Each row is one of 6 films that contain silver, and the columns give its work function and density of states near the Fermi level as calculated with LDA using PySCF. The structures used here come from an earlier relaxation with PBE, a different method.

| crystal | film | work function (eV) | DOS within 0.2 eV of the Fermi level (states/eV per atom) |
|---|---|---|---|
| Ca2AgSi(010) | 8 Å, Ag at the surface | 3.115 | 0.59 |
| Ca4CdAgSi2(010) | 8 Å, Cd at the surface | 3.020 | 0.61 |
| AgAuPd(001) | 12 Å, Ag at the surface | 4.822 | 0.41 |
| Al3Ag(100) | 10 Å, Al at the surface | 4.284 | 0.34 |
| Ca4AgAuSi2(010) | 8 Å, Au at the surface | 3.033 | 0.49 |
| Ca4AgHgSi2(010) | 8 Å, Hg at the surface | 3.080 | 0.63 |

Where the work function is larger, the density of states near the Fermi level is usually lower. An exception is Ca2AgSi(010): its work function is larger than that of Ca4AgAuSi2(010) (3.115 eV against 3.033 eV), yet its density of states near the Fermi level is higher (0.59 states/eV per atom against 0.49 states/eV per atom). AgAuPd(001) has the largest work function, 4.822 eV, and Ca4CdAgSi2(010) the smallest, 3.020 eV.